### Calculated formation energy and density of states near the Fermi level for crystals of space group P6_3/mmc

Below are formation energy and density of states near the Fermi level of 9 crystals of space group P6_3/mmc. All values were calculated with r2SCAN using VASP.

```
crystal,formation energy (eV/atom),DOS within 0.2 eV of the Fermi level (states/eV per atom)
Cu3Ge,0.014,0.3
Co2Si,-0.227,0.7
Ni2Ge,-0.250,0.6
Ga2InAu2,-0.271,0.3
Sc2Al,-0.391,1.2
YCdGe,-0.520,0.5
AlPt2,-0.850,0.3
Ti2GaC,-0.876,0.3
Zr2SnC,-0.917,0.4
```

In this set, formation energy shows no clear dependence on density of states near the Fermi level. 3 entries contain germanium. Their formation energy averages -0.252 eV/atom, compared with -0.589 eV/atom for the others.